Calculated density and volume per atom of crystals of two elements

For 16 crystals of two elements, the density and volume per atom were calculated with r2SCAN. The calculations were run in VASP, and the results are collected in the table.

| crystal | density (g/cm³) | volume per atom (Å³) |
|---|---|---|
| Ca3Au (Pnma) | 4.0 | 33.09 |
| Si5Sn (P-3m1) | 3.3 | 22.05 |
| TaSi (rock salt) | 10.3 | 16.89 |
| CaCd2 (P6/mmm) | 5.7 | 25.89 |
| LiIn (R-3m) | 4.7 | 21.30 |
| ThGa (Pnma) | 9.7 | 25.71 |
| Nb7Co6 (R-3m) | 9.0 | 14.27 |
| CaSe (CsCl type) | 4.1 | 24.08 |
| CuAg3 (P6_3/mmc) | 10.1 | 15.96 |
| Ni3Sn (I4/mmm) | 9.7 | 12.61 |
| ZnF2 (rutile) | 4.9 | 11.59 |
| TiBe (CsCl type) | 3.8 | 12.57 |
| SiSn2 (Imma) | 5.0 | 29.62 |
| NiAg3 (I4/mmm) | 10.2 | 15.52 |
| TiSe2 (P4_2/mnm) | 5.0 | 22.78 |
| InS (Pnma) | 5.2 | 23.43 |

No clear relation between volume per atom and density is seen in this table. Density is obtained as the mean atomic mass divided by the volume per atom. With the mass in u and the volume in Å³, the quotient is multiplied by 1.6605 to give g/cm³. A mean density of 4.6 g/cm³ is found for the 3 crystals that contain calcium, compared with 7.0 g/cm³ for the rest.